This table holds calculated values, not measured ones: the band gap and mean nearest-neighbour distance of 11 crystals that contain hydrogen, obtained with PBE in VASP. The mean atomic mass is not a result of the calculations. It follows from the formula.

\begin{tabular}{lrrrr}
\hline
crystal & structure & mean atomic mass (u) & band gap (eV) & mean nearest-neighbour distance (Å) \\
\hline
BaH2 & Pnma & 46.45 & 2.8 & 2.66 \\
Hf2PdH2 & I4/mmm & 93.08 & 0.0 & 2.23 \\
CaMgHN & Imma & 19.85 & 1.9 & 2.17 \\
BaNaSrLiH6 & F-43m & 26.09 & 2.0 & 2.13 \\
HfVH4 & R-3m & 38.91 & 0.0 & 1.89 \\
GaHF2 & P4/mmm & 27.18 & 1.1 & 1.81 \\
V2H & I4\_1/amd & 34.30 & 0.0 & 1.80 \\
CaHClO & P6\_3mc & 23.13 & 5.3 & 1.76 \\
Al2GaH9 & P-3m1 & 11.06 & 0.0 & 1.72 \\
Na2H2SO & Pm & 16.01 & 2.9 & 1.55 \\
NaHO & P2\_1/m & 13.33 & 2.9 & 1.43 \\
\hline
\end{tabular}

Crystals with a higher mean atomic mass mostly have a larger mean nearest-neighbour distance as well. The tendency does not hold for V2H and CaMgHN. The mean atomic mass of V2H is 34.30 u and that of CaMgHN is 19.85 u, but the mean nearest-neighbour distance of V2H, 1.80 Å, is smaller than the 2.17 Å of CaMgHN. The mean nearest-neighbour distance ranges from 1.43 Å for NaHO to 2.66 Å for BaH2.